Each row holds one of 8 crystals of space group Pmn2_1. The columns give the minimum direct gap and volume per atom, calculated with PBE in VASP.

```
crystal	minimum direct gap (eV)	volume per atom (Å³)
Li3PO4	6.020	9.9
Li2MgSiS4	3.378	20.5
ZrSnO4	2.032	12.9
HfGeO4	1.855	11.2
ZnCdTe2	0.717	32.8
Cs2InAuBr6	0.569	38.6
TaVSe5	0.504	34.9
Cs2InAuI6	0.329	46.6
```

Cs2InAuI6 has the largest volume per atom, with 46.6 Å³. Li3PO4 has the smallest, with 9.9 Å³. A larger volume per atom tends to go with a smaller minimum direct gap. The rule does not hold for every pair. Li2MgSiS4 and HfGeO4 go against this tendency. Li2MgSiS4 has the larger volume per atom of the two (20.5 Å³ against 11.2 Å³). Yet its minimum direct gap is larger (3.378 eV against 1.855 eV). The 3 crystals that contain oxygen have a mean volume per atom of 11.3 Å³. The other crystals have a mean of 34.7 Å³.